Computed values of ionisation energy and band gap for sheets that contain antimony

The following values of ionisation energy and band gap were computed for 7 sheets that contain antimony. All calculations were performed with PBEsol+D3 in PySCF 2.15.1. All structures used here had been relaxed beforehand, with PBE+D3(BJ).

```
crystal,form,ionisation energy (eV),band gap (eV)
BiSbI6,single layer,6.3,2.28
Sb2S2IBr,2 layers,5.7,1.57
Sb2TeSe2,single layer,5.4,0.80
Bi3SbTe6,2 layers,5.0,0.47
BiSb3Te2Se4,2 layers,5.2,0.45
BiSb3Te6,2 layers,4.8,0.39
Sb2Te2Se,2 layers,4.8,0.36
```

If the crystals are compared pairwise, the one with the higher ionisation energy mostly also has the larger band gap. An exception to this is found in BiSb3Te2Se4 and Bi3SbTe6. The ionisation energy of BiSb3Te2Se4 is higher (5.2 eV against 5.0 eV), yet its band gap is smaller, at 0.45 eV compared with 0.47 eV. At one end of the range lies BiSbI6, whose band gap of 2.28 eV is the largest in the table. At the other end lies Sb2Te2Se, with 0.36 eV.